**Calculated maximum atomic spin moment and maximum gap near the Fermi level of point defects in crystals that contain lithium**

Calculated with PBE0 in VASP 6.6.1, the maximum atomic spin moment and maximum gap near the Fermi level of 9 point defects in crystals that contain lithium are set out below. The structures used had previously been relaxed with r2SCAN.

```
crystal	crystal structure	defect	max. spin moment of an atom (μB)	max. gap near the Fermi level (eV)
LiSiBO4	I-4	Zn-doped, cell of 35 atoms	0.171	6.856
LiBr	wurtzite	Li vacancy, cell of 35 atoms	0.202	5.951
LiCl	rock salt	Mg-doped, cell of 54 atoms	0.204	5.702
LiC	Immm	Li vacancy, cell of 31 atoms	0.104	4.410
Li2TaNbO6	R3	Ni-doped, cell of 40 atoms	1.637	4.150
NaLi3S2	Fd-3m	O interstitial, cell of 25 atoms	0.362	3.197
Li2MnO3	C2/m	P-doped, cell of 36 atoms	3.069	2.430
LiBiO3	R3c	Hf-doped, cell of 40 atoms	0.222	1.734
Li5NCl2	R-3m	C-doped, cell of 32 atoms	0.374	1.460
```

Where the maximum gap near the Fermi level is larger, the maximum atomic spin moment is generally smaller. Compare Ni-doped Li2TaNbO6 with Hf-doped LiBiO3: the maximum gap near the Fermi level is 4.150 eV for Ni-doped Li2TaNbO6 and 1.734 eV for Hf-doped LiBiO3, so larger for Ni-doped Li2TaNbO6, whereas the maximum atomic spin moment of Ni-doped Li2TaNbO6, 1.637 μB, is larger than that of Hf-doped LiBiO3, 0.222 μB. The values of maximum gap near the Fermi level span the interval between C-doped Li5NCl2, with 1.460 eV, and Zn-doped LiSiBO4, with 6.856 eV.